### Distance to the site's neighbours and maximum atomic spin moment in a set of point defects in crystals that contain tin

The values in the following table are distance to the site's neighbours and maximum atomic spin moment for 9 point defects in crystals that contain tin, all computed with PBE+D3(BJ) in GPAW 26.7.0.

```
crystal   crystal structure                      defect  mean distance to neighbours (Å)  max. spin moment of an atom (μB)
ZrSnO4                P-3m1   P-doped, cell of 24 atoms                             2.58                              0.24
HfSnSe4               P-3m1   V-doped, cell of 24 atoms                             2.54                              0.99
TiSnSeS3               P3m1   V-doped, cell of 24 atoms                             2.40                              1.00
SnSeS                  P3m1   P-doped, cell of 36 atoms                             2.61                              0.16
GeSnS4                 P3m1  In-doped, cell of 24 atoms                             2.58                              0.07
TiSn2Se6              P-3m1  In-doped, cell of 36 atoms                             2.72                              0.05
TiSnF8                 Cmmm  Bi-doped, cell of 40 atoms                             2.14                              0.21
PtSnS4                 P2/m  Nb-doped, cell of 24 atoms                             2.49                              0.48
SnS2                 P6_3mc   P-doped, cell of 24 atoms                             2.58                              0.20
```

V-doped TiSnSeS3 has the largest maximum atomic spin moment here, at 1.00 μB, and In-doped TiSn2Se6 the smallest, at 0.05 μB. Crystals with a larger distance to the site's neighbours tend to have a smaller maximum atomic spin moment, though not in every case. V-doped HfSnSe4 and Bi-doped TiSnF8 go against this tendency. V-doped HfSnSe4 has the larger distance to the site's neighbours (2.54 Å against 2.14 Å), yet its maximum atomic spin moment is larger (0.99 μB against 0.21 μB).